Below are PBE values of work function, mean nearest-neighbour distance and density of states near the Fermi level for 10 films with (001) faces that contain germanium, all calculated with VASP.

| crystal | crystal structure | film | work function (eV) | mean nearest-neighbour distance (Å) | DOS within 0.2 eV of the Fermi level (states/eV per atom) |
|---|---|---|---|---|---|
| Cu4GeSb(001) | – | 12 Å, Ge at the surface | 4.438 | 2.56 | 0.31 |
| AlNi2Ge(001) | – | 10 Å, Ge at the surface | 4.548 | 2.46 | 0.77 |
| TiSiGe(001) | C2/c | 6.5 Å | 3.934 | 2.57 | 0.98 |
| WSiGe(001) | – | 8 Å, Ge at the surface | 4.500 | 2.64 | 0.58 |
| FeMoGe2(001) | P2_1 | 9.8 Å | 4.443 | 2.40 | 0.79 |
| HfNi4Si2Ge(001) | – | 12 Å, Hf at the surface | 3.392 | 2.33 | 0.54 |
| Rh3Ge2As(001) | – | 10 Å, As at the surface | 4.889 | 2.48 | 0.54 |
| Ta3Si4Ge2(001) | C2 | 20.0 Å | 4.315 | 2.60 | 0.56 |
| Ni2SiGe(001) | P2_1 | 4.7 Å | 4.526 | 2.36 | 0.41 |
| CoNiSiGe(001) | P2_1 | 4.6 Å | 4.523 | 2.35 | 0.77 |

TiSiGe(001) has the highest density of states near the Fermi level (0.98 states/eV per atom) and Cu4GeSb(001) the lowest density of states near the Fermi level (0.31 states/eV per atom). Within these crystals, the density of states near the Fermi level gives little guide to the mean nearest-neighbour distance.